# Calculated maximum zone-centre phonon frequency without LO shift and effective electron mass of crystals of space group Cm that contain sulfur

The data set covers 9 crystals of space group Cm that contain sulfur. Their maximum zone-centre phonon frequency without LO shift and effective electron mass are computed values, from r2SCAN calculations run in the unnamed plane-wave code.

| crystal | max. phonon at Γ, no LO shift (cm⁻¹) | electron mass (mₑ) |
|---|---|---|
| Cd2HgSeS2 | 282 | 0.083 |
| Zn2CdTe2S | 292 | 0.126 |
| CaCu2SnSe3S | 329 | 0.169 |
| Tl3AsSe2S | 342 | 0.372 |
| MgAu2SiSe3S | 437 | 0.235 |
| ZnCu2SiSeS3 | 489 | 0.213 |
| CaCu2SiSeS3 | 514 | 0.379 |
| BeCu2SiSeS3 | 557 | 0.420 |
| CuAg2C3S3N3 | 2203 | 0.586 |

In most cases, the entries with a higher maximum zone-centre phonon frequency without LO shift are also those with a larger effective electron mass. One counter-example is ZnCu2SiSeS3, whose maximum zone-centre phonon frequency without LO shift of 489 cm⁻¹ is higher than the 342 cm⁻¹ of Tl3AsSe2S. Even so, its effective electron mass is smaller, at 0.213 mₑ compared with 0.372 mₑ.